Data set: minimum direct gaps of crystals of space group Pmc2_1

GPAW was used with HSE06@PBE to calculate the minimum direct gaps of the 6 crystals of space group Pmc2_1 tabulated below. Before these calculations, all geometries had been optimised using PBE+D3(BJ). Mean atomic masses are included for reference and are derived from the formulae, not from the calculations.

\begin{tabular}{lrr}
\hline
crystal & minimum direct gap (eV) & mean atomic mass (u) \\
\hline
WMoTeSe3 & 1.4 & 107.38 \\
BiSbS2I2 & 2.4 & 108.11 \\
SeO2 & 5.2 & 36.99 \\
W2TeS3 & 1.7 & 98.58 \\
TeO2 & 4.4 & 53.20 \\
SO2 & 5.8 & 21.35 \\
\hline
\end{tabular}

There is a broad tendency for a larger minimum direct gap to go with a lower mean atomic mass. BiSbS2I2 and WMoTeSe3 go against this tendency. The minimum direct gap of BiSbS2I2 is larger (2.4 eV compared with 1.4 eV), but its mean atomic mass, at 108.11 u, is higher than the 107.38 u of WMoTeSe3. The 3 crystals that contain oxygen have a mean minimum direct gap of 5.1 eV. For the remaining entries the mean is 1.8 eV. Moving down the group in the series SO2 5.8 eV, SeO2 5.2 eV, TeO2 4.4 eV, the minimum direct gap goes down with each step. SO2 has the largest minimum direct gap of all entries, at 5.8 eV. At the other end is WMoTeSe3, with 1.4 eV.